## Crystals of space group I-4 compared by maximum instantaneous d-shell moment and band gap

Below are 6 crystals of space group I-4. Their maximum instantaneous d-shell moment and band gap were calculated using PBEsol+DMFT as implemented in w2dynamics 1.1.5 on the bands of Quantum ESPRESSO 7.5. The crystal structures had been relaxed beforehand with r2SCAN. The calculations assume a paramagnet at 600 K. The mean atomic mass column is derived from the formula and is not a result of the runs.

| crystal | max. instantaneous moment of a d shell (μB) | mean atomic mass (u) | band gap (eV) |
|---|---|---|---|
| TiAlAgTe4 | 1.542 | 99.02 | 0.70 |
| MnCuAgSnSe4 | 4.555 | 82.62 | 0.39 |
| TlFeAg2S4 | 3.379 | 75.53 | 0.00 |
| LaLuNb2S8 | 1.642 | 63.01 | 1.14 |
| MnAlCdAgO4 | 4.830 | 45.77 | 1.32 |
| HfTiGe2O8 | 1.149 | 41.63 | 3.92 |

At the top end, HfTiGe2O8 reaches a band gap of 3.92 eV, and at the bottom end TlFeAg2S4 has 0.00 eV. The band gap generally runs against the mean atomic mass: where one is higher, the other is usually smaller. The tendency does not hold for TiAlAgTe4 against TlFeAg2S4: the mean atomic mass is higher for TiAlAgTe4 (99.02 u against 75.53 u), whereas its band gap is larger (0.70 eV against 0.00 eV).

Calculations of this kind do not show whether all of these crystals can be made, and some exist only on paper.